The table lists Fermi velocity and mean nearest-neighbour distance for 13 crystals of space group Cmmm. We compute all values with LDA in GPAW.

| crystal | mean Fermi velocity (×10⁵ m/s) | mean nearest-neighbour distance (Å) |
|---|---|---|
| CoRu | 3.054 | 2.4872 |
| TiVSi2 | 3.288 | 2.4865 |
| Pt3Rh | 3.482 | 2.7276 |
| FeRh | 3.513 | 2.5063 |
| TiMo3 | 4.686 | 2.6664 |
| HfSi | 5.406 | 2.7031 |
| CrW | 5.490 | 2.5544 |
| TaGa | 5.831 | 2.7205 |
| NbMo3 | 7.272 | 2.6838 |
| WMo3 | 7.279 | 2.6937 |
| TaW3 | 7.738 | 2.7054 |
| LiAg3 | 10.473 | 2.7896 |
| AgAuSb2 | 12.231 | 2.9080 |

For the Fermi velocity, AgAuSb2 leads the table with 12.231 ×10⁵ m/s, and CoRu comes last with 3.054 ×10⁵ m/s. We see a general tendency for a higher Fermi velocity to go with a larger mean nearest-neighbour distance. NbMo3 and Pt3Rh do not fit the tendency. With the higher Fermi velocity (7.272 ×10⁵ m/s against 3.482 ×10⁵ m/s), NbMo3 still has the smaller mean nearest-neighbour distance (2.6838 Å against 2.7276 Å).